Elastic constant C33 and transverse speed of sound for crystals that contain oxygen, as calculated

For 10 crystals that contain oxygen, the table gives the elastic constant C33 and transverse speed of sound. These are calculated values, obtained with PET-OMAD-S+D3(BJ) in UPET. The mean atomic mass is fixed by the composition, so it is given here without any calculation.

| crystal | structure | C33 (GPa) | transverse speed of sound (km/s) | mean atomic mass (u) |
|---|---|---|---|---|
| NaTaO3 | P4/mbm | 499 | 4.0 | 50 |
| LiTaO3 | P4/mbm | 537 | 3.8 | 47 |
| GeSn3O8 | R-3 | 415 | 3.9 | 46 |
| GaBiSO6 | P312 | 211 | 3.3 | 45 |
| ZnO | wurtzite | 221 | 2.5 | 41 |
| Li2VBiO6 | R3 | 125 | 2.8 | 37 |
| Li2BiPO6 | R3 | 105 | 2.7 | 35 |
| GeO2 | rutile | 540 | 4.5 | 35 |
| GeO2 | P4_2/mnm | 541 | 4.4 | 35 |
| Si3GeO8 | R-3 | 567 | 6.3 | 24 |

Of all the crystals in the table, Si3GeO8 has the highest elastic constant C33, 567 GPa, and Li2BiPO6 the lowest, 105 GPa. As a rule of thumb, a higher transverse speed of sound goes with a higher elastic constant C33 in this table, with some exceptions. Li2VBiO6 and ZnO go against the tendency. Although the transverse speed of sound of Li2VBiO6 is higher (2.8 km/s versus 2.5 km/s), its elastic constant C33 is lower than that of ZnO (125 GPa versus 221 GPa).